## Calculated defect formation energy, maximum shift of a host atom and outward shift of the neighbours of point defects in crystals that contain iridium

The following table gathers 12 point defects in crystals that contain iridium. For each of them, the defect formation energy, maximum shift of a host atom and outward shift of the neighbours were obtained by calculation with PET-MAD-S 1.6 in UPET 0.3.1.

```
crystal	crystal structure	defect	defect formation energy (eV)	max. shift of a host atom (Å)	mean outward shift of neighbours (Å)
Ti3Ir	Pm-3n	Ti vacancy, cell of 31 atoms	2.43	0.41	-0.034
IrRu	P4/mmm	Ru-on-Ir antisite, cell of 32 atoms	0.15	0.01	-0.011
Hf2Ti5IrSi8	Pm	Ti vacancy (site 4 of 5), cell of 31 atoms	2.54	0.15	-0.073
IrSb3	Im-3	Ir-on-Sb antisite, cell of 32 atoms	4.32	0.26	-0.122
LaIrGe3	I4mm	La vacancy, cell of 24 atoms	4.19	0.08	-0.036
RhIr3	I4/mmm	Rh-on-Ir antisite (site 1 of 2), cell of 32 atoms	-0.07	0.00	0.002
Ir3W	P6_3/mmc	Ir vacancy, cell of 23 atoms	2.64	0.07	-0.032
PdPtIr2Si4	Pm	Pt-on-Pd antisite, cell of 32 atoms	-0.41	0.03	0.006
Sc4Al2CuIr	R-3m	Sc vacancy (next to 4 Al, 3 Cu and 1 Ir), +0.5% biaxial strain in the (0001) plane, cell of 31 atoms	1.87	1.10	-0.588
Sc4Ir7Si6	Im-3m	Sc vacancy, cell of 33 atoms	4.36	0.13	-0.067
LaIrSi3	I4mm	La vacancy, cell of 24 atoms	4.39	0.10	-0.054
LaIn5Ir	P4/mmm	La vacancy, cell of 27 atoms	3.00	0.14	-0.110
```

The maximum shift of a host atom spans a range from 0.00 Å for the Rh-on-Ir antisite in RhIr3 up to 1.10 Å for the Sc vacancy in Sc4Al2CuIr. As a broad tendency, the crystals with the larger maximum shift of a host atom are those with the smaller outward shift of the neighbours, but the tendency admits exceptions. The tendency does not hold for the Ti vacancy in Ti3Ir and the Sc vacancy in Sc4Ir7Si6. Here the crystal with the larger maximum shift of a host atom, the Ti vacancy in Ti3Ir (0.41 Å against 0.13 Å), has the larger outward shift of the neighbours: −0.034 Å against −0.067 Å.

The energies below are for neutral defects, with the pure elements serving as the source and sink of atoms.